The table that follows gathers 6 films that contain carbon together with their surface energy and mean nearest-neighbour distance. The values are not measured but calculated, with SevenNet-0+D3(BJ) as implemented in SevenNet.

```
crystal            crystal structure    film  surface energy (J/m²)  mean nearest-neighbour distance (Å)
SiCO4(110)                    C222_1   4.5 Å                    0.6                                 1.44
Si2CN4(010)                   P2_1/m   4.1 Å                    2.0                                 1.52
NaCO2(001)                    P2_1/c  20.8 Å                    1.5                                 1.53
SiC(11-20)                       R3m   7.7 Å                    2.2                                 1.74
SiGe2Pb3C6(10-10)               P31m   5.2 Å                    0.6                                 1.90
Al4C3(10-11)                    R-3m   5.8 Å                    1.9                                 1.95
```

I have looked for a pattern linking surface energy and mean nearest-neighbour distance in these data and found none that is clear. The largest mean nearest-neighbour distance in the table belongs to Al4C3(10-11) and the smallest to SiCO4(110).